Calculated degree of spin polarisation near the Fermi level, density of states near the Fermi level and maximum atomic spin moment of crystals that contain niobium

For 11 crystals that contain niobium, the degree of spin polarisation near the Fermi level, density of states near the Fermi level and maximum atomic spin moment were calculated with PBE, using Quantum ESPRESSO 7.5, and are listed below. Before these calculations, all structures had been relaxed with PBEsol. The calculations do not determine the mean atomic mass, which the formula gives.

| crystal | structure | degree of spin polarisation (%) | mean atomic mass (u) | DOS within 0.2 eV of the Fermi level (states/eV per atom) | max. spin moment of an atom (μB) |
|---|---|---|---|---|---|
| NbVO4 | P-4m2 | 84.3 | 34.6 | 0.27 | 1.397 |
| TiNbO4 | P-4m2 | 88.5 | 34.1 | 0.69 | 0.372 |
| NbVO4 | I-4m2 | 89.5 | 34.6 | 0.54 | 1.357 |
| NbMnC | I-4m2 | 24.1 | 53.3 | 0.63 | 2.123 |
| Ti2NbO6 | C222 | 61.2 | 31.6 | 0.47 | 0.213 |
| NbFe | Cmmm | 5.9 | 74.4 | 0.79 | 1.837 |
| NbMn | Cmmm | 35.6 | 73.9 | 1.09 | 0.775 |
| NbMoO5 | Amm2 | 19.3 | 38.4 | 0.26 | 0.297 |
| Nb2VN3 | Immm | 22.9 | 46.5 | 0.57 | 0.896 |
| Hf2Nb2CrN5 | I4/mmm | 14.2 | 66.5 | 0.44 | 2.181 |
| NbCrO4 | Cmmm | 88.2 | 34.8 | 0.18 | 2.283 |

Across the table, the mean atomic mass mostly decreases as the degree of spin polarisation near the Fermi level increases. The tendency does not hold for NbMn compared with NbMoO5. Although the degree of spin polarisation near the Fermi level of NbMn is higher, at 35.6 % against 19.3 %, its mean atomic mass of 73.9 u is higher than the 38.4 u of NbMoO5. The comparison of NbVO4 (I-4m2) with Ti2NbO6 gives a further exception. Although the degree of spin polarisation near the Fermi level of NbVO4 (I-4m2) is higher (89.5 % against 61.2 %), its mean atomic mass is higher than that of Ti2NbO6 (34.6 u against 31.6 u). NbVO4 (I-4m2) shows the highest degree of spin polarisation near the Fermi level in the table, 89.5 %. The lowest degree of spin polarisation near the Fermi level, 5.9 %, belongs to NbFe. A mean degree of spin polarisation near the Fermi level of 71.8 % is found for the 6 crystals that contain oxygen, compared with 20.5 % for the rest.